The table lists the maximum gap near the Fermi level and distance to the site's neighbours of 12 point defects in crystals that contain germanium. All values were calculated with r2SCAN in VASP.

| crystal | crystal structure | defect | max. gap near the Fermi level (eV) | mean distance to neighbours (Å) |
|---|---|---|---|---|
| SiGeO4 | Cm | 25% B | 4.518 | 1.463 |
| SiGe2SnO8 | C2/m | Al-doped, cell of 48 atoms | 3.011 | 1.910 |
| Hf2SiGeO8 | I-4 | Nb-doped, cell of 24 atoms | 2.613 | 2.173 |
| Si2GeN4 | spinel | O-doped, cell of 28 atoms | 2.610 | 1.928 |
| MgGeAs2 | I-42d | Be-doped, cell of 40 atoms | 1.188 | 2.344 |
| GeSnSe3S | – | 16.7% Al, sheet | 0.507 | 2.558 |
| Si3Ge | P-6m2 | 1.85% P | 0.457 | 2.385 |
| Si13Ge3 | R3m | Sb-doped, cell of 32 atoms | 0.395 | 2.571 |
| GeTe | R3m | Cd-doped, cell of 32 atoms | 0.339 | 3.085 |
| Si3Ge5 | P3m1 | 3.33% Sb | 0.335 | 2.608 |
| GeSnTeS | R3m | P-doped, cell of 28 atoms | 0.305 | 2.466 |
| SiGe4 | I-4m2 | 12.5% Al | 0.207 | 2.500 |

When the crystals are compared, a larger maximum gap near the Fermi level is usually matched by a smaller distance to the site's neighbours. Sb-doped Si13Ge3 is an exception. Its maximum gap near the Fermi level is larger than that of P-doped GeSnTeS (0.395 eV against 0.305 eV). Yet its distance to the site's neighbours, 2.571 Å, is larger than that of P-doped GeSnTeS, 2.466 Å. If only the 3 crystals that contain oxygen are taken, the mean maximum gap near the Fermi level is 3.381 eV. For the others, the mean is 0.705 eV. At the top of the range in maximum gap near the Fermi level stands SiGeO4 with 25% B, with 4.518 eV. At the bottom stands SiGe4 with 12.5% Al, with 0.207 eV.